# Calculated density of states near the Fermi level and volume per atom of crystals that contain oxygen

The table lists the density of states near the Fermi level and volume per atom of 9 crystals that contain oxygen, as calculated with AM05 in SIESTA 5.4.2.

```
crystal,DOS within 0.2 eV of the Fermi level (states/eV per atom),volume per atom (Å³)
Al2SnPbO6 (P4/mmm),0.251,10.49
Sr2TlAgO4 (P4/mmm),0.039,19.17
BaPbO3 (cubic perovskite),0.409,16.27
TiO (Pm-3m),0.832,11.00
CdCu3O4 (P3m1),1.000,12.29
MgZn2Hg2O5 (C2/m),0.075,11.55
BaYO3 (Imma),1.358,16.66
NbO (Pm-3m),0.378,12.29
Mg2SeSO2 (R3m),0.255,15.50
```

No clear relation between the density of states near the Fermi level and the volume per atom is seen in this table. The density of states near the Fermi level ranges from 0.039 states/eV per atom for Sr2TlAgO4 to 1.358 states/eV per atom for BaYO3. The density of states near the Fermi level is nearly the same for Al2SnPbO6 (0.251 states/eV per atom) and Mg2SeSO2 (0.255 states/eV per atom), but the volume per atom differs clearly: 10.49 Å³ against 15.50 Å³.

It should be kept in mind that the possibility of making all of these crystals is not shown by such calculations. Some of them exist only on paper.